# Mean nearest-neighbour distance, formation energy and density of states near the Fermi level of crystals that contain tantalum

The table lists the mean nearest-neighbour distance, formation energy and density of states near the Fermi level of 9 crystals that contain tantalum, calculated with rev-vdW-DF2 in CP2K. The mean atomic mass is not a result of the calculations but follows directly from the chemical formula.

```
crystal   structure  mean atomic mass (u)  mean nearest-neighbour distance (Å)  formation energy (eV/atom)  DOS within 0.2 eV of the Fermi level (states/eV per atom)
TaSiC2          R3m                 58.26                                 1.78                       0.351                                                      0.418
Zr2TaC3       P-3m1                 66.57                                 2.29                      -0.955                                                      0.252
Ta2VCN2        Amm2                 75.48                                 2.01                      -1.065                                                      0.207
TaWS4            Cm                 82.17                                 2.43                      -1.173                                                      0.399
TaWS4          P2/m                 82.17                                 2.44                      -1.021                                                      0.519
TaAl           Cmmm                103.97                                 2.82                      -0.213                                                      0.370
TaNbMo3          Cm                112.34                                 2.75                      -0.127                                                      0.541
TiTa           Cmmm                114.41                                 2.83                       0.064                                                      1.781
ZrHfTaSi         Pm                119.69                                 2.69                      -0.268                                                      0.900
```

No crystal in the table exceeds the density of states near the Fermi level of TiTa (1.781 states/eV per atom), and none falls below that of Ta2VCN2 (0.207 states/eV per atom). Density of states near the Fermi level and mean atomic mass are positively correlated in this set: crystals whose density of states near the Fermi level is higher mostly have a higher mean atomic mass. TaSiC2 and Ta2VCN2 run counter to this tendency. With 0.418 states/eV per atom, TaSiC2 has a higher density of states near the Fermi level than Ta2VCN2 with 0.207 states/eV per atom, but a lower mean atomic mass: 58.26 u compared with 75.48 u. Averaged over the 3 crystals that contain carbon, the density of states near the Fermi level is 0.292 states/eV per atom. For the remaining crystals the mean is 0.752 states/eV per atom.